Band gap, formation energy and effective hole mass across crystals of space group Pmmn

Take 9 crystals of space group Pmmn. Their band gap, formation energy and effective hole mass were worked out with PBE in VASP, and that is what the table shows.

| crystal | band gap (eV) | formation energy (eV/atom) | hole mass (mₑ) |
|---|---|---|---|
| Ta2S5 | 1.10 | −0.711 | 1.1 |
| ScInN2 | 1.66 | −0.767 | 0.6 |
| Y4AlInN6 | 0.95 | −1.163 | 0.4 |
| Sc4GaInN6 | 1.01 | −1.170 | 0.5 |
| ZrHfS4 | 0.83 | −1.315 | 0.4 |
| Sc4AlInN6 | 0.94 | −1.331 | 0.5 |
| Sc4AlGaN6 | 0.66 | −1.398 | 0.4 |
| MgZnO2 | 1.88 | −2.015 | 1.4 |
| TiSi2SnO8 | 1.76 | −2.373 | 1.6 |

The effective hole mass and the band gap go the same way on the whole, in that the larger the one, the larger the other, as a rule rather than without fail. The tendency does not hold for every pair. Ta2S5 has the larger effective hole mass (1.1 mₑ against 0.6 mₑ for ScInN2), yet its band gap of 1.10 eV is smaller than that of ScInN2, at 1.66 eV. If you split the table, the 5 crystals that contain nitrogen come to a mean effective hole mass of 0.5 mₑ, and the rest to 1.1 mₑ.